Below you will find 7 lutetium-doped crystals. Their substitution energy, distance to the site's neighbours and gap between filled and empty levels were calculated with r2SCAN+rVV10, and the unnamed code was the program used.

```
crystal,crystal structure,defect,substitution energy (eV),mean distance to neighbours (Å),gap between filled and empty levels (eV)
PbTiO3,P4mm,"Lu-doped, cell of 40 atoms",1.63,2.1294,0.00
MoO3,P2_1/c,"Lu-doped, cell of 32 atoms",2.55,2.1475,0.85
SrSc2O4,Cmcm,"Lu-doped, cell of 42 atoms",0.17,2.2137,3.23
Ba3MoO6,C2/m,"Lu-doped, cell of 40 atoms",-2.60,2.2355,0.00
Y2O3,C2/m,"Lu-doped, cell of 30 atoms",0.10,2.3329,4.55
SnS2,P6_3mc,"Lu-doped, cell of 24 atoms",-2.58,2.6413,0.00
ScInTe3,Cmc2_1,"Lu-doped, cell of 30 atoms",-0.24,3.0193,0.76
```

A quick scan shows that the distance to the site's neighbours ranges from 2.1294 Å for Lu-doped PbTiO3 up to 3.0193 Å for Lu-doped ScInTe3. As a general pattern, the substitution energy tends to be lower where the distance to the site's neighbours is larger. Some crystals may not follow it. Looking closely, Lu-doped ScInTe3 and Lu-doped Ba3MoO6 do not fit the pattern. The distance to the site's neighbours is 3.0193 Å for Lu-doped ScInTe3 and 2.2355 Å for Lu-doped Ba3MoO6, while the substitution energy is -0.24 eV for Lu-doped ScInTe3 and -2.60 eV for Lu-doped Ba3MoO6, so the substitution energy of Lu-doped ScInTe3 is higher. Two crystals, Lu-doped SrSc2O4 and Lu-doped Ba3MoO6, have nearly equal distance to the site's neighbours (2.2137 Å, 2.2355 Å). Their substitution energy, on the other hand, is clearly different: 0.17 eV compared with -2.60 eV.

The defects are neutral, and their energies are for atoms exchanged with the pure elements.